Calculations with PET-MAD-S 1.6+D3(BJ), performed in UPET, provide the lattice parameters a of the 10 crystals of space group R32 that contain oxygen tabulated below. The mean atomic mass is obtained from the formula of each compound and is therefore not an outcome of the calculations.

| crystal | mean atomic mass (u) | a (Å) |
|---|---|---|
| BaLa2TiO6 | 56 | 6.1836 |
| CdSnO3 | 56 | 5.5538 |
| BaZr3O6 | 51 | 5.8502 |
| KLiTa2O6 | 50 | 5.4829 |
| GaInO3 | 47 | 5.2556 |
| Sc2TiPbO6 | 44 | 5.5671 |
| ScInO3 | 42 | 5.3971 |
| LuYAl2O6 | 41 | 5.2260 |
| AlInO3 | 38 | 5.1678 |
| LaYAl2O6 | 38 | 5.2951 |

The data suggest that lattice parameter a and mean atomic mass are linked, in the sense that a higher mean atomic mass is mostly found together with a larger lattice parameter a. The trend does not hold for all pairs. The lattice parameter a of Sc2TiPbO6 is larger than that of KLiTa2O6 (5.5671 Å against 5.4829 Å), but its mean atomic mass is lower (44 u against 50 u).